**Point defects in crystals that contain lead: maximum atomic spin moment and gap between filled and empty levels**

For 9 point defects in crystals that contain lead, VASP calculations at the mBJ level give the maximum atomic spin moment and gap between filled and empty levels shown below. Before these calculations, each structure was relaxed with r2SCAN.

```
crystal	crystal structure	defect	max. spin moment of an atom (μB)	gap between filled and empty levels (eV)
WPbO4	P2_13	V-doped, cell of 24 atoms	0.5	0.0
PbTe	rock salt	Mo-doped, cell of 32 atoms	3.0	0.0
Li2GePbS4	I-42m	Sb-doped, cell of 32 atoms	0.2	0.4
PbSnS2	Amm2	S-on-Pb antisite, cell of 24 atoms	0.8	0.4
PbF2	Pnma	F interstitial, cell of 25 atoms	0.3	0.9
PbTiO3	P4mm	25% Ga	0.4	1.2
Rb2PbCl6	Fm-3m	H interstitial, cell of 37 atoms	0.4	1.5
Ba2ZrPbO6	I4/m	16.7% N	0.6	1.7
Pb2SO5	C2/m	12.5% In	0.6	2.9
```

Mean gap between filled and empty levels: 1.4 eV for the 4 crystals that contain oxygen, 0.6 eV for the rest. Here maximum atomic spin moment says little about gap between filled and empty levels.